We start with 15 crystals of space group P3m1. Their formation energy, lattice thermal conductivity at 300 K and Debye temperature were calculated with PBEsol in VASP, and the table shows the results.

| crystal | formation energy (eV/atom) | lattice thermal conductivity at 300 K (W/(m K)) | elastic Debye temperature (K) |
|---|---|---|---|
| MgCdHgSe3 | -0.6511 | 1.9 | 177.8 |
| Cd3TeS2 | -0.4966 | 4.6 | 187.6 |
| MgZnTe2 | -0.5858 | 7.5 | 194.2 |
| Cd2SeS | -0.5820 | 7.8 | 195.9 |
| InCuSe2 | -0.3495 | 5.0 | 206.8 |
| ScAlAs2 | -0.5678 | 5.1 | 213.8 |
| Mg2Zn2TeS3 | -0.8832 | 5.0 | 275.4 |
| Zn2CdS3 | -0.7226 | 10.5 | 294.5 |
| Al2SbAs | -0.2284 | 28.6 | 316.2 |
| GaInP2 | -0.2609 | 41.4 | 346.0 |
| LaYO3 | -3.5618 | 4.9 | 346.7 |
| Al4AsP3 | -0.5299 | 41.8 | 474.7 |
| Ga2InN3 | -0.3521 | 70.4 | 500.1 |
| Si11Ge | 0.0132 | 57.5 | 578.9 |
| ScAl5N6 | -1.4837 | 99.5 | 768.1 |

Of all the crystals in the table, ScAl5N6 has the highest Debye temperature, at 768.1 K, and MgCdHgSe3 the lowest Debye temperature, at 177.8 K. Crystals with a higher lattice thermal conductivity at 300 K tend to have a higher Debye temperature as well, although the trend is not strict. Not every pair follows this pattern. Compare Cd2SeS and LaYO3: Cd2SeS has the higher lattice thermal conductivity at 300 K, 7.8 W/(m K) to 4.9 W/(m K), and still its Debye temperature, 195.9 K, is lower than the 346.7 K of LaYO3. Another exception is found with MgZnTe2 and Mg2Zn2TeS3. MgZnTe2 has the higher lattice thermal conductivity at 300 K of the two (7.5 W/(m K) against 5.0 W/(m K)), yet its Debye temperature is lower than that of Mg2Zn2TeS3 (194.2 K against 275.4 K). Averaged over the 3 crystals that contain selenium, the Debye temperature is 193.5 K. For the remaining crystals the average is 374.7 K.